**Crystals of space group Imm2: calculated mean nearest-neighbour distance, Young's modulus and Poisson's ratio**

The table lists the mean nearest-neighbour distance, Young's modulus and Poisson's ratio of 6 crystals of space group Imm2, which we calculate with PBE in VASP 6.6.1.

| crystal | mean nearest-neighbour distance (Å) | Young's modulus (GPa) | Poisson's ratio |
|---|---|---|---|
| Al2GaAsN2 | 2.024 | 167.46 | 0.2755 |
| GaIn4As3P2 | 2.583 | 75.20 | 0.2699 |
| AlGa4P5 | 2.382 | 124.14 | 0.2344 |
| TiMoN2 | 2.159 | 561.52 | 0.2018 |
| Cd2HgS3 | 2.574 | 45.49 | 0.3558 |
| AlB2P3 | 2.045 | 224.98 | 0.1991 |

Sorting the rows by Young's modulus shows that the mean nearest-neighbour distance mostly drops along the way, so a higher Young's modulus tends to mean a smaller mean nearest-neighbour distance. TiMoN2 and Al2GaAsN2 go against this tendency: TiMoN2 has the higher Young's modulus (561.52 GPa against 167.46 GPa), yet its mean nearest-neighbour distance is larger, 2.159 Å against 2.024 Å. Of all entries, GaIn4As3P2 shows the largest mean nearest-neighbour distance (2.583 Å) and Al2GaAsN2 the smallest mean nearest-neighbour distance (2.024 Å).